## Results: maximum zone-centre phonon frequency without LO shift, shear modulus, elastic constant C11 and formation energy for crystals that contain lutetium

I used the unnamed code with PBE to calculate the maximum zone-centre phonon frequency without LO shift, shear modulus, elastic constant C11 and formation energy of the 18 crystals that contain lutetium in this table.

```
crystal	structure	max. phonon at Γ, no LO shift (cm⁻¹)	shear modulus (GPa)	C11 (GPa)	formation energy (eV/atom)
Lu2ScAlO6	P-6m2	785.2	76.7	255	-3.339
LuYAl2O6	P-3m1	818.0	86.6	256	-3.214
LuAl3O6	R3	708.6	100.3	367	-3.035
Lu2AlGaO6	R3	659.5	76.9	315	-2.897
LuYSe2F2	R-3m	414.1	30.8	122	-2.823
LuAl2GaO6	R3	671.8	85.3	339	-2.732
LuScAlBiO6	R3	641.9	67.3	273	-2.679
LuNbSiGeO8	I-4m2	994.6	87.3	343	-2.569
LuAlGa2O6	R3	657.2	77.2	324	-2.465
RbLuSO	R3m	363.3	33.8	119	-2.139
Lu2Si3N4O3	P-42_1m	1044.2	89.9	294	-2.002
LaLu3S4	Pm-3m	342.7	38.0	235	-1.831
Lu3PbS4	Pm-3m	238.3	37.2	190	-1.350
LuScPt2Bi2	R3m	207.0	40.5	150	-0.945
LuMnCoSi2	I-4m2	394.0	59.9	201	-0.669
GdLuIn2	Heusler	113.8	20.8	62	-0.436
Lu2Ga8Cu	P4/mmm	211.1	33.8	117	-0.357
Lu2Sc6CN	Fm-3m	321.0	27.5	108	-0.337
```

On the whole, the shear modulus is higher where the elastic constant C11 is higher. Lu2AlGaO6 and LuYAl2O6 go against this. Lu2AlGaO6 has the higher elastic constant C11 of the two, 315 GPa compared with 256 GPa, but its shear modulus, 76.9 GPa, is lower than the 86.6 GPa of LuYAl2O6. The shear modulus ranges from 20.8 GPa for GdLuIn2 to 100.3 GPa for LuAl3O6. Among the entries, 10 crystals contain oxygen. Their mean shear modulus is 78.1 GPa, while the others average 36.1 GPa.